Below you will find 10 crystals of space group I-42d that contain selenium. Their lattice parameter c and mean nearest-neighbour distance were calculated with MACE-MPA-0, and MACE was the program used.

| crystal | c (Å) | mean nearest-neighbour distance (Å) |
|---|---|---|
| GeSe2 | 9.691 | 2.3983 |
| AlCuSe2 | 11.163 | 2.4343 |
| GaCuSe2 | 11.298 | 2.4425 |
| LiAlSe2 | 10.913 | 2.4573 |
| Ga2GeSe | 11.557 | 2.4793 |
| GaAgSe2 | 11.092 | 2.5162 |
| HfSe2 | 10.976 | 2.5238 |
| ZnCdSe2 | 11.859 | 2.5461 |
| LiInSe2 | 11.790 | 2.5814 |
| InAgSe2 | 11.972 | 2.6559 |

One trend stands out: when the mean nearest-neighbour distance is larger, the lattice parameter c is in most cases larger too. Looking closely, HfSe2 and GaCuSe2 do not fit the pattern. The mean nearest-neighbour distance is 2.5238 Å for HfSe2 and 2.4425 Å for GaCuSe2, while the lattice parameter c is 10.976 Å for HfSe2 and 11.298 Å for GaCuSe2, so the lattice parameter c of HfSe2 is smaller. A quick scan shows that the mean nearest-neighbour distance ranges from 2.3983 Å for GeSe2 up to 2.6559 Å for InAgSe2.